Each row of the table is one of 9 crystals of space group P-62m that contain selenium. The columns give the density, band gap and lattice parameter a. All entries were obtained with PBEsol in Quantum ESPRESSO 7.5.

| crystal | density (g/cm³) | band gap (eV) | a (Å) |
|---|---|---|---|
| KSe | 2.96 | 0.59 | 8.852 |
| Sc3Se3N | 4.72 | 0.00 | 6.641 |
| V3As2Se3 | 6.56 | 0.00 | 7.016 |
| K5NaSe3 | 2.40 | 1.16 | 8.844 |
| V3Sb2Se3 | 6.76 | 0.00 | 7.163 |
| Rb5NaSe3 | 3.19 | 1.08 | 9.193 |
| V3P2Se3 | 5.97 | 0.00 | 6.926 |
| Cs5NaSe3 | 3.89 | 1.21 | 9.498 |
| K5AgSe3 | 2.80 | 1.05 | 8.800 |

In most pairs of crystals, the one with the larger lattice parameter a also has the larger band gap. KSe does not fit this pattern when set beside K5NaSe3. Its lattice parameter a is larger, 8.852 Å against 8.844 Å. Its band gap is smaller, 0.59 eV against 1.16 eV. Compare KSe with K5NaSe3. Their lattice parameters a nearly match, 8.852 Å against 8.844 Å. Their band gaps, 0.59 eV and 1.16 eV, are clearly apart. Taken together, the 3 crystals that contain sodium average 1.15 eV in band gap. The remaining crystals average 0.27 eV.